Calculated degree of spin polarisation near the Fermi level, formation energy and density of crystals that contain lanthanum

We calculated the degree of spin polarisation near the Fermi level, formation energy and density of 10 crystals that contain lanthanum with PBE. The runs were done in Quantum ESPRESSO. The table shows the results.

```
crystal            structure  degree of spin polarisation (%)  formation energy (eV/atom)  density (g/cm³)
La2RuBiO6                 R3                               99                      -2.092              7.5
LaFeSe3     cubic perovskite                               69                      -0.856              6.3
La2AlCoO6             P4/mmm                               73                      -2.708              6.8
La3V3Tl2C2             P-4m2                               35                       0.123              7.8
LaTiAl2O6             P4/mmm                              100                      -2.745              5.4
LaFeS3      cubic perovskite                               69                      -1.076              5.0
LaFeTe3     cubic perovskite                               62                      -0.416              6.7
KLaCrO4                 I4mm                              100                      -2.357              5.3
La2MgMoO6                R-3                              100                      -2.811              6.4
LaFeSO2               P4/mmm                               57                      -1.706              5.9
```

- The formation energy and the degree of spin polarisation near the Fermi level tend to move in opposite directions. A higher formation energy mostly goes with a lower degree of spin polarisation near the Fermi level.
- One exception is LaFeSe3. It has a higher formation energy than LaFeSO2 (-0.856 eV/atom against -1.706 eV/atom), but a higher degree of spin polarisation near the Fermi level (69 % against 57 %).
- Among the crystals, 6 contain oxygen. On average, their degree of spin polarisation near the Fermi level is 88 %. The remaining crystals average 59 %.